In the following table, 11 crystals that contain copper are compared by their shear modulus and elastic constant C12, as calculated with SevenNet-0 in SevenNet.

| crystal | shear modulus (GPa) | C12 (GPa) |
|---|---|---|
| CuBiTe2 (P-4m2) | 4 | 29 |
| Cu2ICl (P3m1) | 11 | 40 |
| Zr3Cu4Pb2 (P-62m) | 18 | 86 |
| Ti2CuAg (P3m1) | 17 | 97 |
| Sr2CuTeO6 (Fm-3m) | 35 | 100 |
| Hf2CoCu (P4/mmm) | 21 | 110 |
| CoCu6Ag (P4/mmm) | 35 | 113 |
| CuPtO2 (R-3m) | 53 | 113 |
| Cu3Ir (R-3m) | 44 | 168 |
| NiCu3PtIr (P3m1) | 52 | 190 |
| Co2NiCu (P-6m2) | 65 | 214 |

As a rule, though with some exceptions, the elastic constant C12 is higher for crystals whose shear modulus is higher. The tendency does not hold for CuPtO2 and Cu3Ir: CuPtO2 has the higher shear modulus of the two, 53 GPa against 44 GPa, but its elastic constant C12, 113 GPa, is lower than that of Cu3Ir, 168 GPa. At 214 GPa, Co2NiCu has the highest elastic constant C12 in the table, and CuBiTe2, at 29 GPa, has the lowest. A similar shear modulus, 53 GPa for CuPtO2 and 52 GPa for NiCu3PtIr, does not imply a similar elastic constant C12 here, since the values are 113 GPa and 190 GPa.